Computed work function and mean nearest-neighbour distance for films with (010) faces that contain molybdenum

This table collects PBEsol results for the work function and mean nearest-neighbour distance of 11 films with (010) faces that contain molybdenum. I performed the calculations with Quantum ESPRESSO.

| crystal | crystal structure | film | work function (eV) | mean nearest-neighbour distance (Å) |
|---|---|---|---|---|
| MoP4(010) | C2/c | 11.1 Å | 3.9 | 2.239 |
| TiMo3CN(010) | Imm2 | 4.2 Å | 4.2 | 2.083 |
| WMoSi3Ge(010) | Amm2 | 4.6 Å | 4.4 | 2.528 |
| NbMo5(010) | Cmmm | 4.5 Å | 4.5 | 2.535 |
| NbW2Mo(010) | Cmm2 | 4.5 Å | 4.6 | 2.570 |
| CrMo(010) | – | 11 Å, Cr at the surface | 4.7 | 2.507 |
| TiMo2(010) | P2_1/m | 6.6 Å | 4.7 | 2.635 |
| TiMo(010) | – | 9 Å, Ti at the surface | 4.7 | 2.642 |
| WMo4(010) | Fmmm | 8.9 Å | 4.8 | 2.649 |
| NbW2Mo2(010) | Fmm2 | 6.7 Å | 4.8 | 2.685 |
| Ta2Cr3Mo5(010) | – | 11 Å, Ta at the surface | 5.1 | 2.571 |

I observe a tendency for the mean nearest-neighbour distance to increase along with the work function, with some exceptions. An exception is found for CrMo(010) and NbMo5(010): the work function of CrMo(010) is larger (4.7 eV against 4.5 eV), yet its mean nearest-neighbour distance is smaller (2.507 Å against 2.535 Å).

I find another exception in Ta2Cr3Mo5(010) and TiMo(010). With 5.1 eV against 4.7 eV, Ta2Cr3Mo5(010) has the larger work function, but its mean nearest-neighbour distance is smaller than that of TiMo(010), at 2.571 Å compared with 2.642 Å. Of all entries, NbW2Mo2(010) has the largest mean nearest-neighbour distance (2.685 Å) and TiMo3CN(010) the smallest (2.083 Å).